For 12 crystals of space group P-4m2, the volume per atom, density and band gap were calculated with LAK in VASP, and the results are collected below.

| crystal | volume per atom (Å³) | density (g/cm³) | band gap (eV) |
|---|---|---|---|
| Mg3CdO4 | 13.07 | 3.96 | 2.346 |
| TiCo3Ir3Mo | 13.33 | 13.97 | 0.000 |
| Zn3CdO4 | 13.40 | 5.77 | 0.801 |
| GaAs3N4 | 14.61 | 4.98 | 0.000 |
| NiPd2PtGe2 | 15.48 | 10.94 | 0.000 |
| GaBAs2 | 18.66 | 5.13 | 1.055 |
| In2PN | 21.01 | 5.43 | 0.000 |
| Al2AsP | 22.10 | 3.00 | 1.994 |
| In2AsN | 22.29 | 5.93 | 0.000 |
| Ga2SbP | 25.52 | 4.75 | 0.528 |
| MgCdSe2 | 28.39 | 4.31 | 2.266 |
| MgCdTe2 | 36.06 | 4.51 | 2.003 |

Crystals with a larger band gap tend to have a lower density. Not every pair fits, however. Compared with GaAs3N4, Zn3CdO4 has the larger band gap, 0.801 eV against 0.000 eV, and still its density of 5.77 g/cm³ is higher than the 4.98 g/cm³ of GaAs3N4. GaBAs2 and Ga2SbP also go against the tendency. With 1.055 eV for GaBAs2 and 0.528 eV for Ga2SbP, GaBAs2 has the larger band gap, and yet its density of 5.13 g/cm³ is higher than that of Ga2SbP at 4.75 g/cm³.